For 8 crystals that contain zirconium, the table gives the Young's modulus and elastic constant C44 as calculated with PBE in VASP 6.6.1.

| crystal | structure | Young's modulus (GPa) | C44 (GPa) |
|---|---|---|---|
| ZrVF6 | Fm-3m | 88.7 | 13 |
| ZrGeO4 | I-4m2 | 146.7 | 42 |
| Sr2ZrNbO6 | P4/mmm | 214.1 | 64 |
| KLaZr2O6 | Fm-3m | 217.4 | 68 |
| ZrCdCu2 | Heusler | 132.3 | 73 |
| Ba2ZrHfO6 | P4/mmm | 241.1 | 89 |
| ZrNbN2 | P4/mmm | 363.0 | 110 |
| ZrTaN2 | P-6m2 | 411.0 | 131 |

Most crystals that have a higher elastic constant C44 also show a higher Young's modulus. Compare ZrCdCu2 with Sr2ZrNbO6: ZrCdCu2 has the higher elastic constant C44, 73 GPa against 64 GPa, while its Young's modulus of 132.3 GPa is lower than the 214.1 GPa of Sr2ZrNbO6.